Electron affinity and band gap of films with (11-20) faces

This table covers 9 films with (11-20) faces. Its columns give the electron affinity and band gap. The numbers come from HSE06 calculations run in VASP 6.6.1. All structures had been relaxed in advance. That relaxation used r2SCAN, a different method.

```
crystal             crystal structure    film  electron affinity (eV)  band gap (eV)
B5Sb2AsP2(11-20)                  R3m   6.9 Å                    4.50          1.024
AlTlAsP(11-20)                   P3m1  10.3 Å                    4.10          1.160
ZnHgSe2(11-20)                    R3m   8.3 Å                    4.19          1.929
Li5NCl2(11-20)                   R-3m   5.4 Å                    1.37          2.411
Al2In3As3P2(11-20)                R3m   4.1 Å                    3.38          2.531
ZnCd4Te4Se(11-20)                 R3m   4.5 Å                    3.19          2.779
MnZnS2(11-20)                    P3m1   5.8 Å                    3.27          2.788
ScGaN2(11-20)                    P3m1  10.1 Å                    2.03          2.933
MgZnO2(11-20)                     R3m   9.7 Å                    3.07          3.538
```

Let us start with the band gap. MgZnO2(11-20) has the largest band gap in the table, at 3.538 eV. B5Sb2AsP2(11-20) has the smallest, at 1.024 eV. Now compare the electron affinity with the band gap. Crystals with a larger electron affinity mostly have a smaller band gap. This is a tendency, not a strict rule. Be careful with this trend. For MnZnS2(11-20), the electron affinity is 3.27 eV and the band gap is 2.788 eV. For Li5NCl2(11-20), the electron affinity is 1.37 eV and the band gap is 2.411 eV. Here the larger electron affinity comes with a band gap that is larger. The table contains 3 crystals that contain phosphorus. For these, the mean band gap comes to 1.572 eV. For all others it comes to 2.730 eV.